This table holds 19 films with (110) faces. Each row gives the density of states near the Fermi level and work function, calculated with r2SCAN in VASP. We take the structures as relaxed with PBEsol.

| crystal | crystal structure | film | DOS within 0.2 eV of the Fermi level (states/eV per atom) | work function (eV) |
|---|---|---|---|---|
| LiAl(110) | Fd-3m | 11.2 Å | 0.2 | 4.088 |
| AlIr(110) | CsCl type | 12.7 Å | 0.3 | 5.062 |
| MnCoB4(110) | Pmm2 | 9.4 Å | 0.3 | 5.198 |
| LiMg2Pt(110) | Heusler | 9.0 Å | 0.4 | 3.912 |
| ScS(110) | rock salt | 10.9 Å | 0.4 | 2.859 |
| Al5CoNi4(110) | P4/mmm | 8.0 Å | 0.5 | 4.810 |
| Al2CoCu(110) | P4/mmm | 8.0 Å | 0.5 | 4.793 |
| Al4CoPtRu2(110) | P4/mmm | 6.3 Å | 0.6 | 4.849 |
| LaIrP(110) | I4_1md | 4.4 Å | 0.6 | 2.847 |
| Al3Rh(110) | P4/mmm | 6.0 Å | 0.6 | 4.569 |
| AlNi2Cu(110) | Pmm2 | 8.3 Å | 0.6 | 4.827 |
| W3Mo4(110) | C2/m | 12.9 Å | 0.7 | 4.389 |
| CsRb3(110) | Fm-3m | 12.0 Å | 0.9 | 2.192 |
| La2InAu3(110) | – | 8 Å, In at the surface | 0.9 | 3.451 |
| VIr(110) | P4/mmm | 5.8 Å | 1.2 | 4.883 |
| ScZrCu2(110) | P4/mmm | 4.5 Å | 1.2 | 3.583 |
| PtRu2(110) | C2/m | 5.2 Å | 1.3 | 4.644 |
| NiCu(110) | P4/mmm | 7.0 Å | 1.4 | 4.833 |
| Ti(110) | fcc | 18.6 Å | 1.4 | 3.284 |

The work function of MnCoB4(110) is 5.198 eV. This is the largest value here. The smallest value belongs to CsRb3(110), at 2.192 eV. We find no clear link between the density of states near the Fermi level and the work function in these crystals. The 4 crystals that contain cobalt have a mean work function of 4.912 eV. The others have a mean of 3.962 eV.